## Values of density and volume per atom in crystals of three elements

Here are 13 crystals of three elements with their density and volume per atom. The values were calculated with LDA, using VASP. The mean atomic mass is fixed by the formula, so it is not something the calculations produced.

\begin{tabular}{lrrrr}
\hline
crystal & structure & density (g/cm³) & volume per atom (Å³) & mean atomic mass (u) \\
\hline
Li3ClO & Pm-3m & 2.25 & 10.67 & 14.5 \\
Li3HSe & Pm-3m & 2.96 & 11.29 & 20.2 \\
Na2MoO4 & spinel & 3.88 & 12.60 & 29.4 \\
LiFeP & P4/nmm & 4.15 & 12.50 & 31.3 \\
MgZn2O3 & P-3m1 & 6.09 & 9.22 & 33.8 \\
LiLaO3 & cubic perovskite & 6.40 & 10.06 & 38.8 \\
Na3TeH & Pm-3m & 3.34 & 19.62 & 39.5 \\
LaRuSi3 & I4mm & 6.18 & 17.43 & 64.8 \\
BaZrS3 & Pnma & 4.52 & 23.87 & 64.9 \\
Cs3BiF6 & Fm-3m & 5.06 & 23.67 & 72.2 \\
BaBiO3 & cubic perovskite & 8.10 & 16.17 & 78.9 \\
BaMg2Sb2 & P-3m1 & 4.64 & 30.76 & 85.9 \\
Cs3Bi2Br9 & P-3m1 & 5.19 & 35.10 & 109.7 \\
\hline
\end{tabular}

On the whole, the volume per atom goes up with the mean atomic mass: where the mean atomic mass is higher, the volume per atom is mostly larger too. An example that does not fit is MgZn2O3, whose mean atomic mass of 33.8 u is higher than the 20.2 u of Li3HSe, while its volume per atom, at 9.22 Å³, is smaller than the 11.29 Å³ of Li3HSe. Likewise, LiLaO3 has a higher mean atomic mass than Na2MoO4 (38.8 u and 29.4 u), but the volume per atom of LiLaO3 is smaller than that of Na2MoO4, with 10.06 Å³ against 12.60 Å³. As a rule, LDA gives slightly too small volumes, and the densities are correspondingly a bit too high.